## Point defects in crystals that contain copper: density of states near the Fermi level, change in volume per atom and distance to the site's neighbours

Each row gives the calculated density of states near the Fermi level, change in volume per atom and distance to the site's neighbours of one of 19 point defects in crystals that contain copper (PBEsol, VASP).

| crystal | crystal structure | defect | DOS within 0.4 eV of the Fermi level (states/eV per atom) | change in volume (%) | mean distance to neighbours (Å) |
|---|---|---|---|---|---|
| Co5Cu | P-62m | 25% Ni | 0.903 | -0.4 | 2.444 |
| Cu5W | P6_322 | 25% Nb | 0.640 | 0.7 | 2.609 |
| GaCuSn2O6 | R3 | Pb-doped, cell of 40 atoms | 0.605 | 3.5 | 2.405 |
| CoCuSn2 | P-3m1 | 25% Zn | 0.552 | 3.0 | 2.678 |
| Ni3Cu3Sn2 | Pmm2 | Pt-doped, cell of 32 atoms | 0.525 | 1.0 | 2.696 |
| Sr2CuAsO6 | Fm-3m | Sn-doped, cell of 40 atoms | 0.512 | 2.5 | 2.017 |
| MgCu2 | R-3m | 6.25% Fe, −1.5% biaxial strain in the (111) plane | 0.458 | 0.1 | 2.443 |
| CaCu5 | P6/mmm | 16.7% Ta | 0.458 | -2.2 | 3.006 |
| Cu3SbSe4 | I-42m | Bi-doped, cell of 32 atoms | 0.430 | 0.6 | 2.739 |
| Cu2AuBi3 | P-3m1 | 8.33% Li | 0.407 | 0.2 | 2.824 |
| Zr2CuAgSi4 | P-4m2 | Pt-doped, cell of 32 atoms | 0.392 | -0.3 | 2.545 |
| Al4CuRu | P4/mmm | 3.12% Zn | 0.366 | -0.2 | 2.739 |
| Al3CuAg | P3m1 | In-doped, cell of 30 atoms | 0.318 | 2.9 | 2.889 |
| Cu2Sb | P4/nmm | Au-doped, cell of 24 atoms | 0.305 | 2.0 | 2.764 |
| Cu | hcp | Au-doped, cell of 36 atoms | 0.303 | 1.6 | 2.588 |
| CuAu2 | P-3m1 | In-doped, cell of 27 atoms | 0.302 | 0.9 | 2.830 |
| KCuF3 | cubic perovskite | 25% Au | 0.299 | 7.9 | 2.181 |
| Cu3Sn | Pmmn | 8.33% Ag | 0.255 | 2.8 | 2.773 |
| ZrCuSiP | P4/nmm | Zn-doped, cell of 32 atoms | 0.236 | 0.7 | 2.482 |

These data show no clear trend of change in volume per atom with density of states near the Fermi level. Of all entries, KCuF3 with 25% Au has the largest change in volume per atom, at 7.9 %, while CaCu5 with 16.7% Ta has the smallest, at -2.2 %. In-doped CuAu2 and KCuF3 with 25% Au almost match in density of states near the Fermi level (0.302 states/eV per atom against 0.299 states/eV per atom). Their changes in volume per atom, 0.9 % and 7.9 %, do not.